Results for crystals of space group R3m: effective hole mass, band gap and effective electron mass

SCAN calculations in VASP gave the effective hole mass, band gap and effective electron mass listed here for 15 crystals of space group R3m. Relaxation of the structures had been done with PBE, ahead of the calculations listed here.

```
crystal     hole mass (mₑ)  band gap (eV)  electron mass (mₑ)
Ca2ZrHfO6             1.50          4.214               0.473
Si4GeC5               0.49          1.534               0.301
Hf2Si3C5              0.50          1.065               0.747
ScAlSb2               0.37          1.058               0.653
Mg2Zn2CdO5            1.10          1.019               0.260
CrAgSeS               0.53          0.969               0.454
Si4SnC5               0.57          0.689               0.303
Al2SbAs               0.21          0.681               0.110
Ge4SnTe4S             0.21          0.625               0.256
Pb5Te4S               0.75          0.578               0.406
Y3Sc3AlN7             0.40          0.536               0.273
Al5Sb4P               0.21          0.497               0.158
CdPbTeS               0.42          0.475               0.191
Ge4TeSe3              0.27          0.388               0.274
Ge4Te3Se              0.08          0.379               0.149
```

The largest effective electron mass was found for Hf2Si3C5, at 0.747 mₑ. The smallest effective electron mass was that of Al2SbAs, at 0.110 mₑ. On the whole, a larger band gap went with a larger effective electron mass in this table. Against this tendency, Al2SbAs had a larger band gap than Ge4TeSe3 (0.681 eV and 0.388 eV) but a smaller effective electron mass (0.110 mₑ and 0.274 mₑ).